## Crystals of three elements and their calculated volume per atom and Young's modulus

The table below lists the volume per atom and Young's modulus of 16 crystals of three elements, all calculated with SevenNet-l3i5 in SevenNet.

| crystal | structure | volume per atom (Å³) | Young's modulus (GPa) |
|---|---|---|---|
| Si2Ge3Sn3 | Cm | 26.71 | 61.4 |
| MgCd2S3 | P3m1 | 25.14 | 43.1 |
| LiCuI2 | P4/mmm | 25.10 | 30.9 |
| In4As3P | Cmmm | 23.22 | 65.9 |
| GeSn5N8 | Pm | 16.52 | 90.4 |
| ZrHfN | P-42_1m | 15.96 | 152.7 |
| MnCrAs2 | Pmc2_1 | 14.65 | 136.1 |
| Cu5Au3O4 | C2 | 14.46 | 15.9 |
| GaCu6Pb | Pmm2 | 14.35 | 63.4 |
| Fe3Co2Pd5 | C2/m | 13.69 | 163.7 |
| Ga2FeCo | P2_1 | 13.00 | 75.4 |
| Al4Co3Pt | P4/mmm | 12.33 | 164.1 |
| Ni4Si3Ge | P2_1 | 11.88 | 78.4 |
| Sc5InN6 | C2/m | 11.77 | 292.3 |
| FeCo3Si4 | R3 | 10.91 | 203.0 |
| WMoN2 | Pmma | 10.23 | 350.6 |

The volume per atom and the Young's modulus tend to move in opposite directions: where the volume per atom is larger, the Young's modulus is mostly lower. In4As3P and Cu5Au3O4 go against this: In4As3P has the larger volume per atom of the two (23.22 Å³ against 14.46 Å³), yet its Young's modulus is higher (65.9 GPa against 15.9 GPa).

Similar volumes per atom, 11.88 Å³ for Ni4Si3Ge and 11.77 Å³ for Sc5InN6, go here with distinctly different Young's moduli, 78.4 GPa and 292.3 GPa. At one end of the range stands WMoN2, whose Young's modulus of 350.6 GPa is the highest in the table, and at the other end Cu5Au3O4, with 15.9 GPa.